Calculated band gap, electron affinity and ionisation energy across films that contain calcium

The table lists the band gap, electron affinity and ionisation energy of 6 films that contain calcium, which we calculate with LDA in CP2K. The structures come from a prior relaxation with r2SCAN.

```
crystal            crystal structure    film  band gap (eV)  electron affinity (eV)  ionisation energy (eV)
CsCaBr3(10-10)              P6_3/mmc   6.7 Å          4.296                     2.1                   6.397
CaZn2Sb2(10-11)                P-3m1  13.6 Å          0.249                     3.8                   4.086
CaMoO4(001)                   I4_1/a   8.5 Å          3.299                     4.5                   7.749
CaZrNi2Sb2(11-20)                R3m   4.3 Å          0.414                     3.3                   3.737
CaSe(001)                  rock salt  14.7 Å          2.071                     3.0                   5.068
CaTiO3(001)                     Pnma  10.7 Å          2.583                     3.9                   6.460
```

A larger band gap tends to go with a higher ionisation energy in this set. An exception is CsCaBr3(10-10), whose band gap of 4.296 eV is larger than that of CaMoO4(001) (3.299 eV), while its ionisation energy, 6.397 eV, is lower than that of CaMoO4(001), 7.749 eV. Of all entries, CsCaBr3(10-10) has the largest band gap, at 4.296 eV, and CaZn2Sb2(10-11) has the smallest, at 0.249 eV.